Table: band gaps of crystals that contain nitrogen

Calculated band gaps for 9 crystals that contain nitrogen are tabulated here. Method: HSE03, program: the unnamed code. Geometries come from an earlier relaxation with PBE. Unlike the other columns, the mean atomic mass needs no calculation: the formula fixes it.

| crystal | structure | band gap (eV) | mean atomic mass (u) |
|---|---|---|---|
| TaCr2MoCN3 | P3m1 | 0.00 | 54.4 |
| Zr2Ta3N5 | R-3m | 0.00 | 79.5 |
| Sc4AlInN6 | C2 | 2.00 | 33.8 |
| Zr3Sn3N8 | Imm2 | 1.77 | 53.0 |
| GaInN2 | I-42d | 1.16 | 53.1 |
| HfN | rock salt | 0.00 | 96.2 |
| Al3Ga2InN6 | P3m1 | 2.19 | 34.9 |
| Ti4SN4O | Cm | 2.55 | 29.6 |
| Ti2N2O | Cmc2_1 | 2.95 | 27.9 |

Where the mean atomic mass is higher, the band gap is smaller in most cases. Not every pair follows this. For Al3Ga2InN6 the mean atomic mass is 34.9 u, for Sc4AlInN6 it is 33.8 u, yet the band gap of Al3Ga2InN6, at 2.19 eV, is larger than the 2.00 eV of Sc4AlInN6.